# Crystals of space group P6_3/mmc: mean nearest-neighbour distance and elastic constant C33

Each row gives mean nearest-neighbour distance and elastic constant C33 for one of 8 crystals of space group P6_3/mmc. The values come from PBEsol calculations in VASP.

```
crystal	mean nearest-neighbour distance (Å)	C33 (GPa)
GaCuO2	1.8821	497.1
LiNbO2	2.1098	256.3
GaCuS2	2.1967	294.4
AlAuS2	2.3114	352.0
GaCuSe2	2.3248	234.9
Hf2InN	2.4343	258.1
Hf3Be	2.8700	149.2
La	3.6219	63.3
```

The mean nearest-neighbour distance and the elastic constant C33 tend to move in opposite directions in this table. Compare AlAuS2 with LiNbO2. The mean nearest-neighbour distance is 2.3114 Å for AlAuS2 and 2.1098 Å for LiNbO2. The elastic constant C33 is 352.0 GPa for AlAuS2 and 256.3 GPa for LiNbO2, so AlAuS2 has the higher elastic constant C33 despite its larger mean nearest-neighbour distance. Of the crystals listed, 3 contain copper. Their mean elastic constant C33 is 342.1 GPa, against 215.8 GPa for the others.